The table gives volume per atom, shear modulus, bulk modulus and Poisson's ratio for 12 crystals of space group Pm, calculated with PET-MAD-S 1.6 in UPET.

| crystal | volume per atom (Å³) | shear modulus (GPa) | bulk modulus (GPa) | Poisson's ratio |
|---|---|---|---|---|
| Cd10Te8SeS | 33.502 | 12.76 | 40.0 | 0.356 |
| Ga3InSb4 | 30.421 | 27.48 | 46.1 | 0.252 |
| Al5GaSb4As2 | 27.103 | 31.80 | 55.4 | 0.259 |
| Al6Sb2AsP3 | 23.665 | 37.85 | 65.5 | 0.258 |
| Al3GaP4 | 20.519 | 48.43 | 81.3 | 0.251 |
| Hf3Pt4Si | 17.741 | 38.89 | 163.9 | 0.390 |
| AlGa5As3N3 | 16.348 | 56.73 | 106.4 | 0.274 |
| Cu2AgSn | 15.732 | 29.28 | 100.0 | 0.367 |
| Ga3BiN4 | 13.281 | 32.12 | 144.6 | 0.397 |
| TaNbC2 | 11.219 | 127.19 | 235.7 | 0.271 |
| ZrHfTiRuN4 | 10.690 | 130.95 | 250.6 | 0.278 |
| NbV2CN2 | 10.364 | 151.11 | 262.4 | 0.259 |

- As a rule, though with exceptions, a crystal with a larger volume per atom here has a lower bulk modulus.
- Hf3Pt4Si goes against this. Its volume per atom is larger than that of Cu2AgSn (17.741 Å³ against 15.732 Å³), yet its bulk modulus is higher (163.9 GPa against 100.0 GPa).
- Taking the 3 crystals that contain antimony, the volume per atom averages 27.063 Å³, against 16.600 Å³ for the remainder.
- The volume per atom ranges from 10.364 Å³ for NbV2CN2 to 33.502 Å³ for Cd10Te8SeS.